Calculated density of states near the Fermi level, density and mean nearest-neighbour distance for crystals of space group R3m that contain lead

Listed below are 10 crystals of space group R3m that contain lead together with their density of states near the Fermi level, density and mean nearest-neighbour distance, as obtained from calculations with PBE in CP2K. Unlike the other columns, the mean atomic mass is derived from the formula alone and not from the calculations.

| crystal | mean atomic mass (u) | DOS within 0.2 eV of the Fermi level (states/eV per atom) | density (g/cm³) | mean nearest-neighbour distance (Å) |
|---|---|---|---|---|
| Si3Pb | 72.86 | 0.1 | 4.8 | 2.4542 |
| Ge9Pb | 86.09 | 0.1 | 5.5 | 2.5293 |
| Ge2SnPb | 117.79 | 0.1 | 6.1 | 2.7277 |
| SiGePb2 | 128.78 | 0.1 | 6.7 | 2.7332 |
| GeSn2Pb2 | 144.89 | 0.2 | 6.5 | 2.8223 |
| Si3Sn2Pb2C3 | 77.21 | 0.2 | 6.7 | 2.2970 |
| Si3Ge3PbC | 65.17 | 0.2 | 5.2 | 2.2160 |
| GePb2C | 124.76 | 0.2 | 7.8 | 2.4750 |
| GePb5C2 | 141.58 | 0.3 | 9.0 | 2.5243 |
| GeSnPbC | 102.64 | 0.4 | 7.3 | 2.3935 |

Crystals with a higher mean atomic mass tend to have a larger mean nearest-neighbour distance as well, although the relation is not strict. Against this tendency, GePb2C has a higher mean atomic mass than Ge9Pb (124.76 u and 86.09 u) but a smaller mean nearest-neighbour distance (2.4750 Å and 2.5293 Å). GePb5C2 and Ge2SnPb also depart from the tendency. The mean atomic mass of GePb5C2 is higher (141.58 u compared with 117.79 u), but its mean nearest-neighbour distance is smaller, at 2.5243 Å against 2.7277 Å for Ge2SnPb.